# Computed ionisation energy, minimum direct gap and mean nearest-neighbour distance of films with (11-20) faces that contain oxygen

The ionisation energy, minimum direct gap and mean nearest-neighbour distance of 8 films with (11-20) faces that contain oxygen were determined by LDA calculations in the unnamed code and are presented below.

| crystal | crystal structure | film | ionisation energy (eV) | minimum direct gap (eV) | mean nearest-neighbour distance (Å) |
|---|---|---|---|---|---|
| LaYO3(11-20) | P-3m1 | 7.5 Å | 4.37 | 2.8 | 2.2014 |
| LiNbO2(11-20) | P6_3/mmc | 7.2 Å | 3.29 | 0.3 | 1.9602 |
| Mg2ZnCdO4(11-20) | P3m1 | 8.2 Å | 5.91 | 1.6 | 1.9324 |
| MgSiO3(11-20) | R-3 | 4.7 Å | 6.95 | 3.9 | 1.7473 |
| ScInO3(11-20) | R-3 | 10.7 Å | 6.89 | 2.4 | 2.0269 |
| InGaZnO4(11-20) | R3m | 6.6 Å | 6.60 | 1.8 | 1.9123 |
| ScInCdO4(11-20) | R3m | 6.8 Å | 5.92 | 1.7 | 2.0484 |
| NaNbO3(11-20) | R3c | 8.1 Å | 7.50 | 3.0 | 1.9281 |

In general, the minimum direct gap is larger where the ionisation energy is higher, although the relation is not strict. A counterexample is given by InGaZnO4(11-20) and LaYO3(11-20). With an ionisation energy of 6.60 eV, InGaZnO4(11-20) exceeds LaYO3(11-20) (4.37 eV) in this respect, but its minimum direct gap, 1.8 eV, is smaller than the 2.8 eV found for LaYO3(11-20).